Values of effective hole mass and band gap in crystals that contain carbon

This entry gives the calculated effective hole mass and band gap for 6 crystals that contain carbon, obtained with r2SCAN+rVV10 in the unnamed plane-wave code. Before these calculations, a relaxation with PBEsol fixed the crystal structures. The mean atomic mass listed here derives from the formula and needs no calculation.

| crystal | structure | mean atomic mass (u) | hole mass (mₑ) | band gap (eV) |
|---|---|---|---|---|
| Si2Ge2PbC5 | R3m | 46.87 | 0.5 | 0.36 |
| Si3GePbC5 | R3m | 42.41 | 0.6 | 0.38 |
| Ge4PbC5 | R3m | 55.78 | 0.4 | 0.93 |
| MnCoC2O6 | R-3 | 23.39 | 3.6 | 1.18 |
| HfSi4CN8 | Pm | 29.64 | 1.2 | 2.03 |
| MnCdC2O6 | R-3 | 28.74 | 3.6 | 2.52 |

A mean effective hole mass of 0.5 mₑ holds for the 3 crystals that contain lead, against 2.8 mₑ for the rest. In most pairs of crystals, the one with the larger effective hole mass has the lower mean atomic mass.